PBEsol calculations in VASP 6.6.1 give the electron affinity, mean nearest-neighbour distance and minimum direct gap of the 8 films with (110) faces listed here.

| crystal | crystal structure | film | electron affinity (eV) | mean nearest-neighbour distance (Å) | minimum direct gap (eV) |
|---|---|---|---|---|---|
| AlP(110) | zinc blende | 9.7 Å | 4.81 | 2.343 | 1.24 |
| SnS(110) | Pnma | 9.4 Å | 4.36 | 2.550 | 0.68 |
| PbTe(110) | rock salt | 11.4 Å | 4.31 | 3.119 | 0.41 |
| AgInTe2(110) | I-42d | 9.1 Å | 4.09 | 2.723 | 1.05 |
| Cs2PtF6(110) | Fm-3m | 9.5 Å | 4.06 | 2.199 | 2.45 |
| AlAgS2(110) | I-42d | 8.0 Å | 3.98 | 2.278 | 2.17 |
| CaGeN2(110) | I-42d | 7.7 Å | 2.58 | 1.948 | 2.01 |
| MgO(110) | rock salt | 11.9 Å | 2.54 | 2.052 | 2.13 |

AlP(110) has the largest electron affinity, 4.81 eV, and MgO(110) the smallest, 2.54 eV. In most cases, the crystals with the larger electron affinity also have the larger mean nearest-neighbour distance. Exceptions exist. For AlP(110), the electron affinity is 4.81 eV and the mean nearest-neighbour distance 2.343 Å, for PbTe(110) they are 4.31 eV and 3.119 Å, so the electron affinity of AlP(110) is larger while its mean nearest-neighbour distance is smaller.